**Crystals of two elements: calculated formation energy and volume per atom**

The formation energy and volume per atom given below for 16 crystals of two elements come from calculations with SevenNet-0+D3(BJ) in SevenNet. The column of mean atomic masses is derived from the formulas, not from the calculations.

```
crystal    structure  mean atomic mass (u)  formation energy (eV/atom)  volume per atom (Å³)
SiC      zinc blende                  20.0                      −0.330                10.265
SiC         wurtzite                  20.0                      −0.323                10.271
Si3N4         P6_3/m                  20.0                      −1.270                10.456
TiO2        P4_2/mnm                  26.6                      −3.093                10.505
CoSi           P2_13                  43.5                      −0.758                10.535
SnO2          rutile                  50.2                      −1.802                12.388
Gd2O3          P-3m1                  72.5                      −3.568                14.105
Nb2O5           P2/m                  38.0                      −2.518                14.264
Nb2O5           Pmmn                  38.0                      −2.535                14.479
SiO2              P1                  20.0                      −2.803                17.165
WSe2        P6_3/mmc                 113.9                      −0.649                20.186
RbF        rock salt                  52.2                      −2.746                22.667
CdP2          P2_1/c                  58.1                      −0.083                22.759
TiO2        P6_3/mmc                  26.6                      −2.925                24.559
SnO2             R32                  50.2                      −1.292                26.178
GaTe           P-6m2                  98.7                      −0.321                30.006
```

Within this table, the formation energy and the mean atomic mass show no clear relation to each other. Of all the crystals listed, CdP2 has the highest formation energy (−0.083 eV/atom) and Gd2O3 the lowest (−3.568 eV/atom).